Here we compare 8 crystals of three elements in terms of their effective electron mass, effective hole mass and minimum direct gap. The values were computed with SCAN, using VASP. The geometries used here come from an earlier relaxation with r2SCAN. The mean atomic mass column needs no calculation, since it is fixed by the formula of each crystal.

```
crystal,structure,mean atomic mass (u),electron mass (mₑ),hole mass (mₑ),minimum direct gap (eV)
SiGeO4,P2_1/c,27.5,0.375,1.29,3.80
Ta3NbO10,Pmm2,56.8,0.593,1.83,2.87
Sc4Al3N7,R3m,25.6,0.401,0.45,1.78
Sc3InN4,P2_1/m,38.2,0.462,0.55,1.30
Cd2SeS,Cm,84.0,0.116,0.34,1.18
Na2SnAs2,Ibam,62.9,0.534,0.46,1.13
Al5B2As7,R3m,48.6,0.124,0.22,0.68
Cd5HgTe6,Cm,127.4,0.048,0.12,0.56
```

There is a general tendency for the effective hole mass to be larger where the effective electron mass is larger. A counterexample is provided by Na2SnAs2 and SiGeO4. With an effective electron mass of 0.534 mₑ, Na2SnAs2 lies above SiGeO4 at 0.375 mₑ, but its effective hole mass, at 0.46 mₑ, is smaller than the 1.29 mₑ found for SiGeO4.